Here we turn to 7 crystals of space group P4mm. Their elastic constant C13, maximum zone-centre phonon frequency without LO shift and mean nearest-neighbour distance, as calculated with PET-OMAD-S in UPET 0.3.1, are listed in the table that follows.

```
crystal     C13 (GPa)  max. phonon at Γ, no LO shift (cm⁻¹)  mean nearest-neighbour distance (Å)
Ti2ZnN2         51.40                                654.87                                 1.97
CaSc2Si2        33.17                                382.27                                 2.67
La2Al6AgAu      58.92                                336.38                                 2.68
CaSc2Ge2        31.29                                312.78                                 2.68
CaSc2Sn2        26.52                                250.45                                 2.89
BaHg2AsP        27.43                                245.24                                 2.78
SrHfSb2Te2      26.87                                150.91                                 3.04
```

The mean nearest-neighbour distance is largest for SrHfSb2Te2, where it reaches 3.04 Å, and smallest for Ti2ZnN2, where it comes to 1.97 Å. The table suggests that the mean nearest-neighbour distance generally runs against the maximum zone-centre phonon frequency without LO shift: crystals whose maximum zone-centre phonon frequency without LO shift is higher mostly have a mean nearest-neighbour distance that is smaller. CaSc2Sn2 is one case that doesn't fit. Its maximum zone-centre phonon frequency without LO shift of 250.45 cm⁻¹ is higher than the 245.24 cm⁻¹ of BaHg2AsP. Its mean nearest-neighbour distance of 2.89 Å is larger than the 2.78 Å of BaHg2AsP. Consider CaSc2Si2 2.67 Å, CaSc2Ge2 2.68 Å, CaSc2Sn2 2.89 Å. Here one element moves down its group of the periodic table, and the mean nearest-neighbour distance grows steadily from one member to the next.